We tabulate the bulk modulus, Young's modulus and lattice parameter a for 15 crystals of space group Pmm2 that contain phosphorus. Every entry was calculated. The method is PET-OMat-S, and the program is UPET.

| crystal | bulk modulus (GPa) | Young's modulus (GPa) | a (Å) |
|---|---|---|---|
| TaNbMo2P4 | 195.30 | 301.29 | 3.2640 |
| TaNb3As2P2 | 174.88 | 244.77 | 3.4027 |
| Al3Ga3As2P4 | 73.00 | 111.26 | 3.9494 |
| Al4SbPN2 | 103.61 | 101.70 | 3.5531 |
| Al2GaInAsP3 | 70.57 | 100.71 | 4.0090 |
| Ga3InSbP3 | 59.25 | 86.06 | 4.0266 |
| GaInAsP | 59.06 | 84.58 | 4.1130 |
| Ga2In2As3P | 55.23 | 78.74 | 4.1639 |
| AlTlAsP | 56.98 | 75.41 | 4.1370 |
| Ga2In2SbAs2P | 51.44 | 73.11 | 4.2545 |
| GaInSbP | 49.86 | 69.48 | 4.2605 |
| ZnPbSbP | 44.96 | 52.85 | 4.3332 |
| In6Sb5P | 39.47 | 51.11 | 4.6138 |
| GaInBiP | 43.67 | 42.27 | 4.1756 |
| In2Au2SbAs2P | 48.80 | 16.85 | 4.4242 |

Crystals with a larger lattice parameter a mostly have a lower bulk modulus. This is a tendency, not a strict rule. An exception: GaInSbP has a lattice parameter a of 4.2605 Å, above the 4.1756 Å of GaInBiP. Its bulk modulus, 49.86 GPa, is higher than the 43.67 GPa of GaInBiP. Split the table by whether the crystals contain indium. The 9 that do have a mean lattice parameter a of 4.2268 Å. The rest have 3.7732 Å.